Table of mean nearest-neighbour distance and shear modulus for crystals of space group P3m1

The table lists mean nearest-neighbour distance and shear modulus for 7 crystals of space group P3m1. All values were calculated at the PBEsol level with VASP.

```
crystal	mean nearest-neighbour distance (Å)	shear modulus (GPa)
Ta2VCN2	2.158	215.0
B2PN	1.689	190.8
TiTa3N2	2.136	124.2
ScAlO3	1.877	52.8
Zn3HgSe2S2	2.402	25.5
ZnBeCdSe3	2.364	25.2
In3Sb2P	2.682	22.1
```

On the whole, the shear modulus is lower in crystals whose mean nearest-neighbour distance is larger. Ta2VCN2 breaks the pattern when set beside ScAlO3. Its mean nearest-neighbour distance is larger (2.158 Å against 1.877 Å). Its shear modulus, however, is higher (215.0 GPa against 52.8 GPa). Averaged over the 3 crystals that contain nitrogen, the shear modulus is 176.7 GPa. For the rest it is 31.4 GPa.

Calculations of this kind do not show whether all of these crystals can be made. Some of them exist only on paper.